Calculated volume per atom, density and formation energy are given here for 7 crystals that contain hafnium. The method is PBE, and the program is CP2K 2026.2. The mean atomic mass is taken from the formula, not from the calculations.

| crystal | volume per atom (Å³) | density (g/cm³) | mean atomic mass (u) | formation energy (eV/atom) |
|---|---|---|---|---|
| ZrHfSe2S2 (C2) | 32.7 | 4.16 | 81.96 | -1.20 |
| HfGe2Sn (R3m) | 29.6 | 6.20 | 110.61 | 0.27 |
| Sr2ZrHfO6 (Pmna) | 14.1 | 6.36 | 54.09 | -3.37 |
| Hf4TiO10 (C2/m) | 10.5 | 9.70 | 61.45 | -3.37 |
| HfTi2TaN4 (I-4m2) | 10.4 | 10.22 | 63.90 | -1.65 |
| HfTa2C3 (P-3m1) | 11.4 | 13.95 | 96.07 | -0.87 |
| HfTaWC3 (P3m1) | 11.2 | 14.29 | 96.55 | -0.59 |

Of the crystals in the table, HfTaWC3 has the highest density, at 14.29 g/cm³. The lowest density belongs to ZrHfSe2S2, at 4.16 g/cm³. Crystals with a higher density mostly have a smaller volume per atom. The rule has exceptions. The tendency fails for HfTa2C3 and Hf4TiO10. The density is 13.95 g/cm³ for HfTa2C3 and 9.70 g/cm³ for Hf4TiO10. The volume per atom is 11.4 Å³ for HfTa2C3 and 10.5 Å³ for Hf4TiO10, so that of HfTa2C3 is larger. HfTa2C3 gives each atom more room than Hf4TiO10 does. Its density is nevertheless higher. Heavier atoms account for this, with 96.07 u for HfTa2C3 and 61.45 u for Hf4TiO10. Mass per atom divided by volume per atom gives the density. The mean density is 12.82 g/cm³ for crystals that contain tantalum. There are 3 of them. The remaining crystals average 6.61 g/cm³. Not every crystal listed here is known to be makeable. Some exist only as calculated structures.